Below are the work function and density of states near the Fermi level of 10 films with (0001) faces, each calculated with r2SCAN using GPAW. Structures had been relaxed with PBE prior to these runs.

| crystal | crystal structure | film | work function (eV) | DOS within 0.2 eV of the Fermi level (states/eV per atom) |
|---|---|---|---|---|
| Pt2Si3(0001) | P6_3/mmc | 18.1 Å | 4.346 | 0.291 |
| Au(0001) | hcp | 21.9 Å | 5.183 | 0.294 |
| Re(0001) | P6_3/mmc | 15.7 Å | 5.137 | 0.583 |
| TaSi2(0001) | P6_422 | 11.0 Å | 4.202 | 0.684 |
| NbGe2(0001) | P6_222 | 11.4 Å | 4.316 | 0.724 |
| Tl(0001) | hcp | 8.3 Å | 3.678 | 0.784 |
| Ru(0001) | – | 9 Å, Ru at the surface | 4.997 | 1.225 |
| Zr(0001) | P6/mmm | 5.2 Å | 3.743 | 1.355 |
| La(0001) | – | 9 Å, La at the surface | 3.169 | 1.940 |
| LaY2(0001) | – | 9 Å, Y at the surface | 3.339 | 2.443 |

I find the largest work function for Au(0001) (5.183 eV) and the smallest for La(0001) (3.169 eV). As a rule, the density of states near the Fermi level is lower where the work function is larger, with some exceptions. I note an exception in Ru(0001) and TaSi2(0001). The work function is 4.997 eV for Ru(0001) and 4.202 eV for TaSi2(0001), and the density of states near the Fermi level is 1.225 states/eV per atom and 0.684 states/eV per atom, so the density of states near the Fermi level of Ru(0001) is higher.